# Data brief on crystals that contain zinc: elastic constant C11 and Young's modulus

Below are the elastic constant C11 and Young's modulus of 18 crystals that contain zinc, each calculated with PBE using VASP.

```
crystal,C11 (GPa),Young's modulus (GPa)
Mg2ZnCdO4 (P4/mmm),223.48,189.24
ZnCo3Si5 (P3m1),206.08,108.44
ZnIn2O4 (spinel),194.70,152.49
CaZnO2 (P-6m2),130.46,92.57
Mg3ZnSe4 (Pm-3m),114.10,98.29
BaZnAsF (P4/nmm),100.43,61.17
ZnCd2S3 (I-4m2),91.97,56.20
MgZn6CdS8 (P-42m),89.50,74.09
YZn (CsCl type),89.43,83.60
ZnCdSeS (R3m),88.08,56.90
Zn2TeSe (R3m),85.53,62.22
CaZn6CdS8 (P-42m),82.01,57.70
ZnCd3Se3S (R3m),78.88,47.64
Mg3Zn2CdSe6 (P3m1),76.81,48.40
ZnHgTeS (R3m),75.65,50.86
ZnCd2Te3 (P3m1),59.65,40.26
ZnCd3Te2Se2 (P3m1),56.43,36.72
Mg2ZnTe2S (P3m1),55.47,35.78
```

On the whole, the elastic constant C11 follows the Young's modulus: a higher Young's modulus mostly comes with a higher elastic constant C11. Compare Zn2TeSe with ZnCd2S3: Zn2TeSe has the higher Young's modulus (62.22 GPa versus 56.20 GPa), but an elastic constant C11 (85.53 GPa) that is lower than that of ZnCd2S3 (91.97 GPa). The crystals that contain oxygen, 3 in number, average 144.77 GPa in Young's modulus, while the rest average 61.22 GPa.